Calculated Poisson's ratio and lattice parameter a for crystals with the half-Heusler structure that contain tin

For 9 crystals with the half-Heusler structure that contain tin, the table gives the Poisson's ratio and lattice parameter a as calculated in GPAW at the PBEsol level. Unlike the other columns, the mean atomic mass is fixed by the formula alone.

| crystal | Poisson's ratio | mean atomic mass (u) | a (Å) |
|---|---|---|---|
| LuCdSn | 0.4223 | 135 | 6.73 |
| ZrPtSn | 0.2984 | 135 | 6.33 |
| ScAuSn | 0.2915 | 120 | 6.42 |
| LuZnSn | 0.3248 | 120 | 6.42 |
| HfNiSn | 0.2495 | 119 | 6.04 |
| ZrNiSn | 0.2521 | 90 | 6.06 |
| TiNiSn | 0.2722 | 75 | 5.87 |
| MgCuSn | 0.2711 | 69 | 6.15 |
| LiMgSn | 0.3303 | 50 | 6.36 |

Compared pair by pair, the crystal whose Poisson's ratio is higher usually has the larger lattice parameter a too. The tendency does not hold for TiNiSn and ZrNiSn. Although TiNiSn has a higher Poisson's ratio (0.2722 against 0.2521), its lattice parameter a of 5.87 Å is smaller than the 6.06 Å of ZrNiSn. Of all entries, LuCdSn has the highest Poisson's ratio (0.4223) and HfNiSn the lowest Poisson's ratio (0.2495). In the series TiNiSn 0.2722, ZrNiSn 0.2521, HfNiSn 0.2495, one element moves down its group and the Poisson's ratio falls at each step. The mean Poisson's ratio is 0.2579 among the 3 crystals that contain nickel and 0.3231 among the rest.